Calculations with MACE-MPA-0, run in MACE 0.3.16, provide the transverse speed of sound, Young's modulus and density of the 9 crystals that contain silicon in the table below.

```
crystal,structure,transverse speed of sound (km/s),Young's modulus (GPa),density (g/cm³)
Zr2HfSiO8,C222,3.0,138,5.5
SiPbO3,cubic perovskite,2.8,181,8.8
Si2GeSnO8,Imm2,4.9,325,5.4
SiPb3,R3m,0.9,17,7.5
YScSi2O7,C2/m,4.1,163,3.6
HfSi2GeO8,Pmmm,4.7,344,6.2
MnCoRuSi,F-43m,3.5,267,8.3
Ni3RuSiGe3,Pm,2.8,161,7.9
Na4SiGeO6,Cm,3.3,78,2.9
```

When we move to crystals whose Young's modulus is higher, the transverse speed of sound mostly becomes higher too. The tendency does not hold for SiPbO3 and Na4SiGeO6. Although SiPbO3 has a higher Young's modulus (181 GPa against 78 GPa), its transverse speed of sound is lower than that of Na4SiGeO6 (2.8 km/s against 3.3 km/s).

The 6 crystals that contain oxygen have a mean transverse speed of sound of 3.8 km/s, the others a mean of 2.4 km/s. The transverse speed of sound ranges from 0.9 km/s for SiPb3 to 4.9 km/s for Si2GeSnO8.

The results do not tell us whether each of these crystals can be made. Some are known only on paper.